### Calculated lattice parameter b and lattice parameter a of crystals of space group Pmmm that contain rhodium

The table below summarises the lattice parameter b and lattice parameter a of 11 crystals of space group Pmmm that contain rhodium. All values were obtained from PBEsol calculations performed in GPAW.

```
crystal,b (Å),a (Å)
InCuAgRh,3.85,3.82
TaCoRhRu,3.77,3.74
FeCoPtRh,3.75,3.64
FeNiPdRh,3.73,3.58
Lu2CoRhC2,3.78,3.57
NbCoAgRh,3.98,3.55
Zn4Cu2AuRh,5.51,3.47
TiAlCoRh,4.15,3.00
Al4CoNi2Rh,5.78,2.89
Nb2GaRh,4.07,2.82
Al3CuPtRh,4.17,2.82
```

On the whole, the data show an inverse tendency, with a smaller lattice parameter a mostly found alongside a larger lattice parameter b. InCuAgRh and FeNiPdRh run counter to this tendency. The lattice parameter b of InCuAgRh (3.85 Å) exceeds that of FeNiPdRh (3.73 Å), whereas the lattice parameter a of InCuAgRh (3.82 Å) is larger than that of FeNiPdRh (3.58 Å). Among the 3 crystals that contain aluminium, the mean lattice parameter a is 2.90 Å. The remaining crystals have a mean of 3.52 Å.